For 13 crystals that contain tin, the density of states near the Fermi level and formation energy were calculated with PBE using GPAW, and the results are given below. The column for the mean atomic mass is derived from the chemical formula of each crystal.

| crystal | structure | mean atomic mass (u) | DOS within 0.2 eV of the Fermi level (states/eV per atom) | formation energy (eV/atom) |
|---|---|---|---|---|
| Au5Sn | R32 | 183.93 | 0.289 | -0.056 |
| HfCdAu2Sn2 | R3m | 153.71 | 0.240 | -0.264 |
| Ag2AuSn | Amm2 | 132.85 | 0.284 | -0.050 |
| Zn3Pt3SiSn | Amm2 | 116.02 | 0.362 | -0.263 |
| SnPbSbN | P3m1 | 115.42 | 0.309 | 0.208 |
| MgAu2SnSe4 | C2/m | 106.60 | 0.361 | -0.347 |
| Hf2SnSe6 | Immm | 105.50 | 0.428 | -0.701 |
| In2CuSn | P-3m1 | 102.97 | 0.431 | 0.120 |
| NiCu2Ag3Sn2 | Pm | 93.35 | 0.387 | 0.046 |
| Ge5Sn | R32 | 80.31 | 0.499 | 0.302 |
| Zn3Ni3Sn2 | Pmm2 | 76.20 | 0.449 | -0.042 |
| CaMgSn2 | P4/mmm | 75.45 | 0.432 | -0.398 |
| V3Ge2Sn2C3 | P3m1 | 57.15 | 0.723 | 0.676 |

Among the listed crystals, the density of states near the Fermi level of V3Ge2Sn2C3 is highest and that of HfCdAu2Sn2 is lowest, with 0.723 states/eV per atom and 0.240 states/eV per atom respectively. In general, a higher mean atomic mass goes with a lower density of states near the Fermi level in this table, although the relation does not hold for every pair.

An exception to this tendency is Ge5Sn: its mean atomic mass is higher than that of CaMgSn2 (80.31 u against 75.45 u), yet its density of states near the Fermi level is higher (0.499 states/eV per atom against 0.432 states/eV per atom). The 4 crystals that contain gold have a mean density of states near the Fermi level of 0.293 states/eV per atom, the remaining ones a mean of 0.447 states/eV per atom.